The table lists the minimum direct gaps of 11 crystals of four elements, calculated with revPBE in Elk 10.4.9. Before these calculations, the crystal structures were relaxed with PBEsol. Unlike the other columns, the mean atomic mass was fixed by the formula alone.

```
crystal             mean atomic mass (u)  minimum direct gap (eV)
YScAlN3 (P3m1)                        34                      1.5
TiGe2SnO6 (P4/mmm)                    41                      2.0
BaSrTi2O6 (Pm)                        42                      2.4
YScInN3 (P3m1)                        48                      2.1
MgZnSeS (R3m)                         50                      1.1
AlGa2InP4 (P-4m2)                     51                      1.5
Ba2TiSnO6 (P4/mmm)                    54                      2.1
MgCdSeS (R3m)                         62                      1.3
MgSnSeS (R3m)                         64                      0.7
MgCd2SeS2 (P3m1)                      65                      1.3
La2SnPbO6 (R-3)                       70                      3.0
```

In this set, the mean atomic mass did not follow the minimum direct gap in any recognisable pattern. Averaged over the 4 crystals that contain oxygen, the minimum direct gap was 2.4 eV, compared with 1.4 eV for the others. Of all entries, the minimum direct gap was largest for La2SnPbO6 (3.0 eV) and smallest for MgSnSeS (0.7 eV).